Using the unnamed code with r2SCAN, we computed the density of states near the Fermi level, work function and net spin moment per atom of 11 films that contain copper. The table gives the values. Before these calculations, all structures had already been relaxed with PBE.

```
crystal           crystal structure                     film  DOS within 0.2 eV of the Fermi level (states/eV per atom)  work function (eV)  net moment per atom (μB)
Co2CuAg(110)                   P4mm                    7.6 Å                                                        0.5               4.505                      0.94
Ni2CuPt(100)                      –   9 Å, Cu at the surface                                                        0.8               4.765                      0.49
CoCu(11-20)                 WC type                    8.7 Å                                                        0.6               4.489                      0.93
Fe5Ni7Cu2(001)                    –   9 Å, Cu at the surface                                                        0.8               4.447                      1.44
Fe6CoCu(010)                      –   8 Å, Cu at the surface                                                        0.6               4.750                      2.31
Co2Cu(110)                        –   8 Å, Cu at the surface                                                        0.8               4.422                      1.19
Co2Cu5Pt7(11-20)                  –  10 Å, Co at the surface                                                        0.5               4.593                      0.38
Mg3Zn4Cu2O9(010)                  –  15 Å, Cu at the surface                                                        0.1               5.638                      0.11
Ni2Cu5Pt7(11-20)                  –  10 Å, Ni at the surface                                                        0.7               4.779                      0.20
FeCu4(10-11)                   R-3m                    8.8 Å                                                        0.5               4.473                      0.58
MnCuAs(010)                    Pnma                    7.4 Å                                                        0.6               4.362                      1.38
```

In most cases, the crystals with the larger net spin moment per atom showed the smaller work function. The trend did not hold for Fe6CoCu(010) and FeCu4(10-11): Fe6CoCu(010) had the larger net spin moment per atom (2.31 μB, against 0.58 μB for FeCu4(10-11)), but its work function, 4.750 eV, was larger than that of FeCu4(10-11), 4.473 eV. The 3 crystals that contain platinum had a mean net spin moment per atom of 0.36 μB, the others one of 1.11 μB.